Recorded below are the refractive index at 589 nm and extinction coefficient at 193 nm of 14 crystals that contain oxygen. Every value was calculated with r2SCAN (shifted to the G0W0@r2SCAN gap) using VASP.

```
crystal,structure,refractive index at 589 nm,extinction coefficient at 193 nm
Li3NbO4,I-43m,1.93,0.0
Ba2ZrTiO6,P4/mmm,2.20,0.6
Li3BiO4,I-43m,2.01,0.5
SrCaSn2O6,P4/mmm,1.86,0.2
W3MoO12,I4mm,2.97,1.2
Mn3WO6,R-3,2.65,1.0
Li3TaO4,I-43m,1.86,0.0
LaScAl2O6,P-3m1,1.90,0.2
PbTiO3,cubic perovskite,2.63,1.5
CaWO4,I4_1/a,1.95,0.0
Mn3TeO6,R-3,1.99,0.3
SnPbO3,cubic perovskite,2.30,1.3
ZrTiPb2O6,P4/mmm,2.54,1.8
Ba2ZrHfO6,P4/mmm,2.03,0.4
```

The refractive index at 589 nm and the extinction coefficient at 193 nm broadly go together: crystals whose refractive index at 589 nm is higher mostly have a higher extinction coefficient at 193 nm. An exception is W3MoO12: its refractive index at 589 nm is higher than that of ZrTiPb2O6 (2.97 against 2.54), yet its extinction coefficient at 193 nm is lower (1.2 against 1.8). A mean refractive index at 589 nm of 2.52 is found for the 3 crystals that contain tungsten, and of 2.11 for the rest.